We computed mean nearest-neighbour distance and work function with r2SCAN in the unnamed code for 11 films with (110) faces, and the table gives the results.

```
crystal             crystal structure                     film  mean nearest-neighbour distance (Å)  work function (eV)
In(110)                           bcc                    7.9 Å                               3.2376                 4.1
PbBi(110)                      P4/mmm                    7.5 Å                               3.4157                 4.0
TiN(110)                    rock salt                    9.0 Å                               2.0391                 2.9
Li2GaAu(110)                    F-43m                    6.5 Å                               2.5798                 3.7
TiNb2Mo3(110)                  P4/mmm                    4.5 Å                               2.6043                 4.5
TiAlRu2(110)                   P4/mmm                   10.7 Å                               2.5829                 4.6
LiGaAu(110)              half-Heusler                    6.4 Å                               2.5246                 3.6
Ti10Ta5Bi3As2(110)                  –  12 Å, As at the surface                               2.7902                 4.1
WO2(110)                     P4_2/mnm                    3.5 Å                               1.9578                 5.7
NbN(110)                  zinc blende                   16.8 Å                               2.0067                 4.1
Th3LaZn2(110)                    Fmm2                    9.7 Å                               2.9757                 3.2
```

At one end of the mean nearest-neighbour distance range we find PbBi(110) with 3.4157 Å, and at the other end WO2(110) with 1.9578 Å. The work function and the mean nearest-neighbour distance appear to vary independently across this table.